The following table gathers calculated values of the band gap, ionisation energy and electron affinity for 6 films with (110) faces that contain oxygen. All of them come from PBE+D3(BJ) calculations carried out in CP2K. The geometries used here come from an earlier relaxation with PBE.

```
crystal          crystal structure                    film  band gap (eV)  ionisation energy (eV)  electron affinity (eV)
Na6Cu2HgO6(110)                  –  7 Å, Cu at the surface          0.339                    4.34                     4.0
Na6Ca2HgO6(110)                  –  7 Å, Ca at the surface          0.702                    2.38                     1.7
Na6HgPb2O6(110)                  –  7 Å, Pb at the surface          1.395                    4.30                     2.9
Na2HgO2(110)                     –  7 Å, Hg at the surface          1.875                    4.78                     2.9
Mg2As2O7(110)                 C2/m                   5.2 Å          2.975                    7.68                     4.7
SiO2(110)                      I-4                  18.8 Å          3.760                    8.12                     4.4
```

The electron affinity spans a range from 1.7 eV for Na6Ca2HgO6(110) to 4.7 eV for Mg2As2O7(110). The electron affinity and the ionisation energy broadly go together: where the electron affinity is larger, the ionisation energy is usually higher as well. A counterexample is provided by Na6Cu2HgO6(110) and Na2HgO2(110). With an electron affinity of 4.0 eV, Na6Cu2HgO6(110) lies above Na2HgO2(110) at 2.9 eV, but its ionisation energy, at 4.34 eV, is lower than the 4.78 eV found for Na2HgO2(110).